## Table of density, effective electron mass and band gap for crystals that contain silicon

For 12 crystals that contain silicon, the density, effective electron mass and band gap were calculated with r2SCAN+rVV10 using the unnamed plane-wave code and are given below.

| crystal | structure | density (g/cm³) | electron mass (mₑ) | band gap (eV) |
|---|---|---|---|---|
| MgSiO3 | R3c | 4.008 | 0.43 | 6.5 |
| ZrSi2O6 | C222 | 2.650 | 0.58 | 5.5 |
| SiGeO4 | P6_3mc | 2.444 | 0.51 | 5.1 |
| Si3N4 | P6_3/m | 3.211 | 0.49 | 5.0 |
| Y2SiSnO7 | Cm | 4.661 | 0.51 | 4.4 |
| CaCdSi2O6 | C2/c | 4.204 | 0.43 | 4.3 |
| Si3Ge3N8 | Cc | 4.347 | 0.38 | 4.1 |
| MgZnSi2N4 | Pc | 4.037 | 0.35 | 4.1 |
| Si2SnO6 | C222 | 3.127 | 0.61 | 4.0 |
| Si3GeSn4O16 | Immm | 6.148 | 0.28 | 2.7 |
| Si3Ge2SnC6 | P-62m | 3.720 | 0.43 | 1.4 |
| Cr2SiGeS6 | R3 | 3.436 | 1.44 | 1.3 |

- The largest effective electron mass belongs to Cr2SiGeS6 (1.44 mₑ). The smallest belongs to Si3GeSn4O16 (0.28 mₑ).
- As a tendency, the density is lower for the crystals with a larger effective electron mass.
- Y2SiSnO7 and MgSiO3 run against this tendency. The effective electron mass is 0.51 mₑ for Y2SiSnO7 and 0.43 mₑ for MgSiO3, but the density of Y2SiSnO7, 4.661 g/cm³, is higher than that of MgSiO3, 4.008 g/cm³.